## Densities of states near the Fermi level of crystals of space group P2/m

Calculated with r2SCAN+rVV10 in VASP 6.6.1, the densities of states near the Fermi level of 7 crystals of space group P2/m are listed here. The structures used here had been relaxed with PBEsol. Mean atomic masses come from the formulas, not from the calculations.

| crystal | DOS within 0.2 eV of the Fermi level (states/eV per atom) | mean atomic mass (u) |
|---|---|---|
| Ag3RhSn4 | 0.396 | 112.67 |
| ZrHf2TiN4 | 0.344 | 69.01 |
| Ag3PdSn4 | 0.329 | 113.11 |
| Al2Cu | 0.269 | 39.17 |
| ZrHf2WN4 | 0.267 | 86.01 |
| CrRuB8 | 0.250 | 23.95 |
| CrFeB8 | 0.112 | 19.43 |

Mean atomic mass and density of states near the Fermi level tend to rise together in this table. Ag3PdSn4 and Ag3RhSn4 go against this tendency. The mean atomic mass of Ag3PdSn4 is 113.11 u and that of Ag3RhSn4 is 112.67 u, but the density of states near the Fermi level of Ag3PdSn4, 0.329 states/eV per atom, is lower than that of Ag3RhSn4, 0.396 states/eV per atom. At the ends of the density of states near the Fermi level range stand CrFeB8, with 0.112 states/eV per atom, and Ag3RhSn4, with 0.396 states/eV per atom.